Computed mean nearest-neighbour distance, band gap and density for crystals of space group P6_3/mmc

The 8 crystals of space group P6_3/mmc in the table were treated with rSCAN in VASP, and their mean nearest-neighbour distance, band gap and density are given as calculated. The column of mean atomic mass is fixed by the composition and does not depend on the calculations.

```
crystal,mean atomic mass (u),mean nearest-neighbour distance (Å),band gap (eV),density (g/cm³)
Ag3Sb,111.3,2.783,0.000,8.804
Ru3W,121.8,2.677,0.000,14.448
Nb2GeC,67.6,2.345,0.000,7.764
Rh3W,123.1,2.678,0.000,14.601
K3Sb,59.8,3.553,0.698,2.289
Si,28.1,2.350,0.772,2.325
Li3Sb,35.6,2.709,0.799,2.978
Na3Sb,47.7,3.114,0.881,2.719
```

Along the series Li3Sb 0.799 eV, Na3Sb 0.881 eV, K3Sb 0.698 eV, only one element changes, moving down a group, but the band gap does not change in one direction. The band gap broadly decreases as the mean atomic mass increases across the table. Compared with Si, Na3Sb has a higher mean atomic mass (47.7 u against 28.1 u) but a larger band gap (0.881 eV against 0.772 eV), contrary to the trend. Crystals that contain antimony, 4 in number, average 0.595 eV in band gap, while the remainder average 0.193 eV.